**Calculated net spin moment per atom and energy above the bulk of sheets that contain iodine**

We report the net spin moment per atom and energy above the bulk of 10 sheets that contain iodine, calculated at the PBE+D3(BJ) level with VASP.

```
crystal            form  net moment per atom (μB)  energy above the bulk (J/m²)
MnPbI2Cl2      2 layers                       0.8                          0.22
LaCeTeI2       2 layers                       0.2                          0.25
Ce2TeI2        2 layers                       0.5                          0.27
TiCrI6     single layer                       0.5                          0.27
NiI2           2 layers                       0.7                          0.29
CrI2           2 layers                       1.3                          0.29
NiICl      single layer                       0.7                          0.30
Ni3CuI8        2 layers                       0.4                          0.32
CaNiPI         3 layers                       0.1                          0.40
Fe2AsI     single layer                       1.3                          0.68
```

Across the set, energy above the bulk spans 0.22 J/m² (MnPbI2Cl2) to 0.68 J/m² (Fe2AsI). No clear relation between net spin moment per atom and energy above the bulk is apparent in this table.